## Poisson's ratio and elastic constant C33 for a set of crystals of three elements

For 16 crystals of three elements, the Poisson's ratio and elastic constant C33 were calculated with PET-OMAD-S using UPET. The results are given in the table.

| crystal | Poisson's ratio | C33 (GPa) |
|---|---|---|
| TiNb2Al (P4/mmm) | 0.4148 | 180.97 |
| MgCdTe2 (R3m) | 0.3667 | 59.00 |
| VGaC2 (P6_3mc) | 0.3452 | 194.85 |
| Hf3Cu4As2 (P-62m) | 0.3262 | 191.36 |
| TiAlMo2 (P4/mmm) | 0.3252 | 321.77 |
| Ti2Ru3Mo (P4/mmm) | 0.3124 | 346.07 |
| InAlSb2 (I-42d) | 0.2858 | 67.95 |
| CaMg10Cd (P6/mmm) | 0.2795 | 65.56 |
| Al3Sb2P (I-4m2) | 0.2781 | 87.92 |
| Ga3InAs4 (P-4m2) | 0.2762 | 89.21 |
| ZnIn2Te4 (I-4) | 0.2721 | 39.02 |
| Ta2VC3 (P-3m1) | 0.2600 | 457.64 |
| BeSnAs2 (I-42d) | 0.2595 | 96.63 |
| SnPbC2 (P-4m2) | 0.2577 | 169.27 |
| Hf2TiC3 (I4/mmm) | 0.2113 | 517.67 |
| NaLiS (P4/nmm) | 0.2112 | 68.35 |

The Poisson's ratio ranges from 0.2112 for NaLiS to 0.4148 for TiNb2Al. The data give no indication of a systematic dependence of the elastic constant C33 on the Poisson's ratio. For Ta2VC3 and BeSnAs2, the Poisson's ratio differs only slightly (0.2600 against 0.2595), whereas the elastic constant C33 differs considerably (457.64 GPa against 96.63 GPa).